# Crystals that contain aluminium: band gaps

For 11 crystals that contain aluminium, the following table gives the band gaps as calculated with HSE06 in VASP. The mean atomic mass is included for reference and follows from the formula alone.

| crystal | structure | mean atomic mass (u) | band gap (eV) |
|---|---|---|---|
| AlTe | rock salt | 77 | 0.00 |
| AlGa2As2P | Imm2 | 58 | 2.09 |
| Al2InSb3 | I-4m2 | 89 | 1.49 |
| AlCuTe2 | P-4m2 | 86 | 1.65 |
| ZrAl2PbO6 | R32 | 45 | 3.33 |
| AlAgSe2 | P3m1 | 73 | 1.87 |
| Ba2AlRuO6 | Fm-3m | 50 | 1.88 |
| AlGa3Ru2 | C2 | 73 | 0.60 |
| Al4GaAs3P2 | I-4m2 | 46 | 2.17 |
| Nb6AlIn | Pm-3 | 87 | 0.00 |
| AlCdAsS | R3m | 62 | 2.14 |

The band gap and the mean atomic mass mostly pull in opposite directions here: a larger band gap usually comes with a lower mean atomic mass. Al2InSb3 goes against this: its band gap is larger than that of AlTe (1.49 eV against 0.00 eV), yet its mean atomic mass is higher (89 u against 77 u). AlCuTe2 and AlGa3Ru2 also go against the trend: AlCuTe2 has the larger band gap (1.65 eV against 0.60 eV), yet its mean atomic mass of 86 u is higher than the 73 u of AlGa3Ru2.